# Crystals of space group I4/mmm compared by minimum optical phonon frequency, volume per atom and maximum zone-centre phonon frequency without LO shift

Below are the minimum optical phonon frequency, volume per atom and maximum zone-centre phonon frequency without LO shift of 14 crystals of space group I4/mmm. All values come from SevenNet-0 calculations run in SevenNet.

```
crystal      min. optical phonon at Γ (cm⁻¹)  volume per atom (Å³)  max. phonon at Γ, no LO shift (cm⁻¹)
Ga3SbS4                              -127.30                21.356                                   160
TiAl3                                 139.97                15.960                                   287
Ta3Cu2                                 69.52                15.971                                   182
MnAl4Pt                               -90.71                16.346                                   324
Y2CuS4                               -103.24                20.381                                   443
Co2NiPt                               121.63                12.186                                   208
Pt2Ru3                                 27.51                14.856                                   172
Nb4CN2                                 49.27                12.463                                   567
Sr4Sb2O                                32.80                30.859                                   282
In2Co                                  54.66                18.808                                   137
CrBe12                                182.00                 8.192                                   801
ZrAl8Co4                               87.63                13.876                                   373
Sr2SnO4                                75.20                15.395                                   641
Cs2Sn2BrCl5                           -56.64                36.663                                   242
```

There is a tendency for a larger volume per atom to come with a lower minimum optical phonon frequency, with some exceptions. The trend does not hold for TiAl3 and Nb4CN2. The volume per atom is 15.960 Å³ for TiAl3 and 12.463 Å³ for Nb4CN2, while the minimum optical phonon frequency is 139.97 cm⁻¹ for TiAl3, which is higher than the 49.27 cm⁻¹ of Nb4CN2. Ta3Cu2 is another exception: its volume per atom is larger than that of Pt2Ru3 (15.971 Å³ against 14.856 Å³), yet its minimum optical phonon frequency is higher (69.52 cm⁻¹ against 27.51 cm⁻¹). The volume per atom is largest for Cs2Sn2BrCl5 (36.663 Å³) and smallest for CrBe12 (8.192 Å³). Keep in mind when reading the phonon table that a negative frequency is really an imaginary one, and it signals that this form of the structure is not stable.